## Band gaps across crystals that contain lithium

These are calculated values, not measured ones: band gaps for 15 crystals that contain lithium, computed with PBEsol using VASP 6.6.1. The mean atomic mass is not a calculated result. It follows directly from the chemical formula.

```
crystal,band gap (eV),mean atomic mass (u)
Li3TlH8N4 (I-4),1.674,18.1
Li2TiCoO4 (P2/m),0.000,23.1
Li4Fe3CoO8 (R-3m),0.000,23.9
LiMn2O3 (C2/c),0.000,27.5
LiNbZnO4 (P4_122),2.874,32.7
Li2AgCl3 (Immm),2.501,38.0
Li2TaAgO4 (P-6m2),0.000,45.8
LiInS2 (I-42d),2.182,46.5
Li2PtCl6 (Fm-3m),1.488,46.9
LiMgSn (P6_3/mmc),0.000,50.0
LiTaNbInN4 (I-4m2),0.000,56.5
Li2ZrPbSe4 (Pmm2),0.220,78.5
LiAgTe (Pnma),0.408,80.8
LiGa2CuTe4 (I-4),0.857,90.0
LiCdPd5Pt (P4/mmm),0.000,105.8
```

Sorting by band gap does not put the mean atomic mass in any recognizable order.